**Table: shear modulus, elastic constant C12, lattice parameter a and minimum optical phonon frequency for crystals of space group Pm-3**

Below are 10 crystals of space group Pm-3 with their shear modulus, elastic constant C12, lattice parameter a and minimum optical phonon frequency, as calculated in SevenNet with SevenNet-0.

```
crystal  shear modulus (GPa)  C12 (GPa)   a (Å)  min. optical phonon at Γ (cm⁻¹)
AlPtMo6                85.76        151  5.0010                            110.3
V6GeSn                 48.42        134  4.8681                            105.3
Nb6GaPb                47.97        130  5.2856                             92.3
Nb6GaPt                47.12        134  5.2061                             98.3
V6SnSb                 46.48        122  4.9517                             91.4
V6SnPb                 41.65        110  4.9909                             66.6
Zr6ZnCu                17.02         75  5.4916                             38.2
Zr6ZnPd                16.09         85  5.4988                             45.7
Zr6ZnCo                16.01         74  5.4429                            −92.2
Zr6ZnPt                13.74         93  5.4750                             50.2
```

On the whole, the minimum optical phonon frequency and the elastic constant C12 go up together: a higher minimum optical phonon frequency tends to come with a higher elastic constant C12. In terms of minimum optical phonon frequency, Zr6ZnCo sits at the low end with −92.2 cm⁻¹ and AlPtMo6 at the high end with 110.3 cm⁻¹. A negative value in the phonon table marks an imaginary frequency, which means the structure is not stable in this form.